Crystals of space group P6_3/mmc and their calculated density and volume per atom

We consider 14 crystals of space group P6_3/mmc. Their density and volume per atom, given in the table, are results of RPBE calculations carried out in the unnamed code.

```
crystal  density (g/cm³)  volume per atom (Å³)
Sr                   2.5                 58.55
Y                    4.3                 33.98
In                   6.6                 28.82
Mg                   1.7                 23.77
Hf                  12.7                 23.30
Ag                   9.6                 18.69
Au                  17.7                 18.52
Mo                   9.8                 16.32
Pd                  11.2                 15.84
Rh                  11.9                 14.36
V                    6.0                 14.21
Ru                  12.0                 14.04
Cr                   7.1                 12.17
Be                   1.8                  8.11
```

No consistent connection between the volume per atom and the density can be discerned in these data. The density of a crystal is its mean atomic mass divided by its volume per atom. With the mass in u and the volume in Å³, multiplying the quotient by 1.6605 gives the density in g/cm³.

The volume per atom ranges from 8.11 Å³ for Be to 58.55 Å³ for Sr. The crystals Ag and Au have nearly the same volume per atom (18.69 Å³ and 18.52 Å³) but clearly different densities (9.6 g/cm³ and 17.7 g/cm³).